**Table of shear modulus and elastic constant C11 for crystals that contain zinc**

Calculations with PBEsol in the unnamed code gave shear modulus and elastic constant C11 for 8 crystals that contain zinc. The table collects the results.

```json
[
  {"crystal": "Zn2CdS3", "structure": "P6_3mc", "shear modulus (GPa)": 26.27, "C11 (GPa)": 103.89},
  {"crystal": "NaZn2AlTe4", "structure": "I-42m", "shear modulus (GPa)": 11.49, "C11 (GPa)": 51.75},
  {"crystal": "Ac2ZnPb", "structure": "Heusler", "shear modulus (GPa)": 15.34, "C11 (GPa)": 58.22},
  {"crystal": "Mg2Zn2SeS3", "structure": "P3m1", "shear modulus (GPa)": 23.12, "C11 (GPa)": 97.89},
  {"crystal": "ZnSnO3", "structure": "R3c", "shear modulus (GPa)": 76.53, "C11 (GPa)": 313.62},
  {"crystal": "Sc3ZnGaCdO8", "structure": "R3m", "shear modulus (GPa)": 61.08, "C11 (GPa)": 262.16},
  {"crystal": "ZnCu", "structure": "CsCl type", "shear modulus (GPa)": 37.09, "C11 (GPa)": 143.81},
  {"crystal": "ThZn2", "structure": "P6/mmm", "shear modulus (GPa)": 39.81, "C11 (GPa)": 165.44}
]
```

The elastic constant C11 and the shear modulus put the crystals in one and the same order. This holds without exception. At 313.62 GPa, ZnSnO3 has the highest elastic constant C11 in the table. At the other end stands NaZn2AlTe4, with 51.75 GPa.